# Calculated electron affinity, band gap and ionisation energy for films that contain gallium

This table covers 20 films that contain gallium and gives electron affinity, band gap and ionisation energy for each. The values come from HSEsol calculations run in VASP 6.6.1. Before these calculations, each structure was relaxed with PBE.

```
crystal            crystal structure                    film  electron affinity (eV)  band gap (eV)  ionisation energy (eV)
AlGaPN(11-20)                    R3m                   3.5 Å                     3.1           3.37                   6.494
GaCuS2(110)                    I-42d                   7.6 Å                     3.7           2.49                   6.219
LiGaTe2(110)                   I-42d                   9.1 Å                     3.7           2.55                   6.207
GaIn2N3(100)                   I-4m2                   6.9 Å                     4.7           1.42                   6.079
GaAlAs2(11-20)                   R3m                   4.1 Å                     3.5           2.42                   5.934
AlGaSbAs(11-20)                 P3m1                   4.2 Å                     3.6           2.27                   5.847
AlGa2As3(100)                  I-4m2                   8.1 Å                     3.8           1.75                   5.597
Ga4SbAsP2(11-20)                   –  8 Å, As at the surface                     3.8           1.81                   5.580
AlGa2Sb2As(11-20)               P3m1                   4.3 Å                     3.6           1.94                   5.566
Al2GaSbAs2(11-20)               P3m1                   8.4 Å                     4.0           1.53                   5.506
Ga4InAs5(100)                   Imm2                   8.3 Å                     3.8           1.67                   5.443
GaInAs2(11-20)                   R3m                   8.4 Å                     3.9           1.52                   5.385
GaIn2As3(11-20)                 P3m1                  10.7 Å                     4.1           1.23                   5.363
AlGa2Sb3(100)                   Imm2                   8.8 Å                     3.8           1.32                   5.105
ScAlGaN3(010)                   Imm2                   4.4 Å                     2.1           2.93                   5.074
Ga4BiSbP2(11-20)                   –  8 Å, Bi at the surface                     3.5           1.51                   5.030
Sc2GaN3(10-10)                 P-3m1                  10.9 Å                     3.0           1.95                   4.991
GaInSb2(11-20)                   R3m                  11.4 Å                     4.0           0.97                   4.967
GaInSbAs(010)                   Pmm2                  11.0 Å                     4.1           0.73                   4.850
CaGa2P2(11-20)              P6_3/mmc                   7.7 Å                     3.4           0.57                   3.983
```

The band gap of AlGaPN(11-20) is the largest here, at 3.37 eV. That of CaGa2P2(11-20) is the smallest, at 0.57 eV. Sort the rows by ionisation energy, and the band gap mostly rises along with it. Exceptions exist. Take GaIn2N3(100): its ionisation energy, 6.079 eV, is higher than that of ScAlGaN3(010), 5.074 eV. Yet its band gap, 1.42 eV, is smaller than that of ScAlGaN3(010), 2.93 eV. The mean band gap is 2.42 eV for the 4 crystals that contain nitrogen, and 1.64 eV for the rest.